Molybdenum vacancies in crystals that contain nitrogen and their calculated defect formation energy, density of states near the Fermi level, outward shift of the neighbours and maximum shift of a host atom

Listed below are the defect formation energy, density of states near the Fermi level, outward shift of the neighbours and maximum shift of a host atom of 15 molybdenum vacancies in crystals that contain nitrogen. The numbers come from calculations with r2SCAN as the method and VASP 6.6.1 as the code.

\begin{tabular}{lrrrrrr}
\hline
crystal & crystal structure & defect & defect formation energy (eV) & DOS within 0.4 eV of the Fermi level (states/eV per atom) & mean outward shift of neighbours (Å) & max. shift of a host atom (Å) \\
\hline
TaMoCN & P3m1 & Mo vacancy (site 2 of 2), cell of 31 atoms & 3.4 & 0.35 & 0.059 & 0.14 \\
Ta2Mo2CN3 & P3m1 & Mo vacancy (next to 6 N), cell of 31 atoms & 1.4 & 0.27 & 0.021 & 0.16 \\
TaMoN2 & P-3m1 & Mo vacancy, cell of 35 atoms & 0.7 & 0.32 & 0.074 & 0.19 \\
VMo3N4 & P-3m1 & Mo vacancy (site 1 of 2), cell of 31 atoms & 1.8 & 0.42 & 0.039 & 0.19 \\
TiMoN2 & P6\_3/mmc & Mo vacancy, cell of 31 atoms & 2.4 & 0.49 & 0.098 & 0.28 \\
RuMoN2 & P6\_3/mmc & Mo vacancy, cell of 31 atoms & 0.7 & 0.67 & 0.070 & 0.50 \\
WMo3N4 & P-6m2 & Mo vacancy (site 2 of 2), cell of 31 atoms & -0.3 & 0.37 & 0.000 & 0.10 \\
ZrMoN2 & P-6m2 & Mo vacancy, cell of 31 atoms & -0.3 & 0.41 & 0.225 & 0.39 \\
TaWMoN3 & R3 & Mo vacancy, cell of 23 atoms & -1.6 & 0.25 & 0.065 & 0.09 \\
Ti2NbMoN4 & P-3m1 & Mo vacancy, cell of 31 atoms & 2.5 & 0.60 & 0.057 & 0.20 \\
WMo7N8 & Cm & Mo vacancy (site 5 of 5), cell of 31 atoms & 0.9 & 0.37 & 0.000 & 0.14 \\
TaWMo2N4 & P2/m & Mo vacancy (site 1 of 2), cell of 31 atoms & 0.2 & 0.37 & -0.004 & 0.11 \\
TiMo3CN3 & P3m1 & Mo vacancy (site 2 of 3), cell of 31 atoms & 4.2 & 0.42 & 0.078 & 0.29 \\
W2MoN3 & R32 & Mo vacancy, cell of 23 atoms & -2.0 & 0.41 & 0.034 & 0.07 \\
HfMoN2 & P-6 & Mo vacancy (3-fold site), cell of 35 atoms & 3.9 & 0.27 & 0.049 & 0.07 \\
\hline
\end{tabular}

The maximum shift of a host atom and the density of states near the Fermi level move mostly in the same direction: a larger maximum shift of a host atom usually goes with a higher density of states near the Fermi level. The Mo vacancy in Ta2Mo2CN3 and the Mo vacancy in W2MoN3 go against this tendency: the Mo vacancy in Ta2Mo2CN3 has the larger maximum shift of a host atom (0.16 Å against 0.07 Å), yet its density of states near the Fermi level is lower, 0.27 states/eV per atom against 0.41 states/eV per atom.

The energies listed are for neutral defects, where atoms are exchanged with the pure elements.